# Calculated mean nearest-neighbour distance and surface energy for films with (001) faces

For 9 films with (001) faces, mean nearest-neighbour distance and surface energy were calculated with PET-OMat-S in UPET and are given in the table.

| crystal | crystal structure | film | mean nearest-neighbour distance (Å) | surface energy (J/m²) |
|---|---|---|---|---|
| PtMo(001) | Pmma | 4.9 Å | 2.70 | 2.0 |
| BaBr2(001) | Pnma | 19.7 Å | 3.27 | 0.2 |
| RuO2(001) | rutile | 6.2 Å | 1.88 | 1.7 |
| Li(001) | fcc | 10.8 Å | 3.05 | 0.4 |
| CdSe(001) | rock salt | 14.3 Å | 2.81 | 0.2 |
| FeSb2(001) | Pnnm | 5.0 Å | 2.45 | 0.8 |
| Al(001) | fcc | 22.2 Å | 2.85 | 0.9 |
| Zn2Ni3Sn2(001) | C2/m | 9.4 Å | 2.47 | 1.1 |
| Fe4B3(001) | C2/c | 7.5 Å | 1.93 | 3.4 |

A tendency showed between surface energy and mean nearest-neighbour distance: as one rose, the other mostly fell. The comparison of PtMo(001) with FeSb2(001) ran the other way. With 2.0 J/m² against 0.8 J/m², PtMo(001) had the higher surface energy, yet its mean nearest-neighbour distance of 2.70 Å was larger than the 2.45 Å of FeSb2(001).